Crystals that contain zirconium: calculated density of states near the Fermi level, volume per atom and formation energy

For 8 crystals that contain zirconium, the density of states near the Fermi level, volume per atom and formation energy given below were obtained from rev-vdW-DF2 calculations performed with VASP. The values of the mean atomic mass derive from the formula of each crystal, not from the calculations.

```
crystal           DOS within 0.2 eV of the Fermi level (states/eV per atom)  mean atomic mass (u)  volume per atom (Å³)  formation energy (eV/atom)
Zr2V3W4Mo (Cmm2)                                                      0.978                116.66                 15.97                       0.040
ZrWTe4 (P2/m)                                                         0.662                130.91                 26.99                      -0.343
ZrWSe4 (P2/m)                                                         0.547                 98.49                 22.14                      -0.775
ZrWS4 (P2/m)                                                          0.536                 67.22                 19.46                      -1.122
ZrCoH3 (Cmcm)                                                         0.467                 30.64                  7.79                      -0.434
ZrW3Si5 (Cm)                                                          0.397                 87.02                 15.05                      -0.212
ZrMoCl4 (P2/m)                                                        0.316                 54.83                 19.79                      -1.276
ZrSnSe2S2 (Cm)                                                        0.238                 72.00                 24.55                      -0.917
```

The density of states near the Fermi level is highest for Zr2V3W4Mo (0.978 states/eV per atom) and lowest for ZrSnSe2S2 (0.238 states/eV per atom). There is a tendency for the mean atomic mass to increase along with the density of states near the Fermi level: crystals with a higher density of states near the Fermi level mostly have a higher mean atomic mass. Not all crystals follow this pattern. The density of states near the Fermi level is higher for ZrCoH3 (0.467 states/eV per atom) than for ZrSnSe2S2 (0.238 states/eV per atom), whereas the mean atomic mass of ZrCoH3 (30.64 u) is lower than that of ZrSnSe2S2 (72.00 u). The trend is also broken by ZrWS4 relative to ZrW3Si5: despite a higher density of states near the Fermi level (0.536 states/eV per atom versus 0.397 states/eV per atom), ZrWS4 shows a mean atomic mass of 67.22 u, which is lower than the 87.02 u of ZrW3Si5. For the 5 crystals that contain tungsten, the mean density of states near the Fermi level amounts to 0.624 states/eV per atom. The remaining crystals average 0.340 states/eV per atom.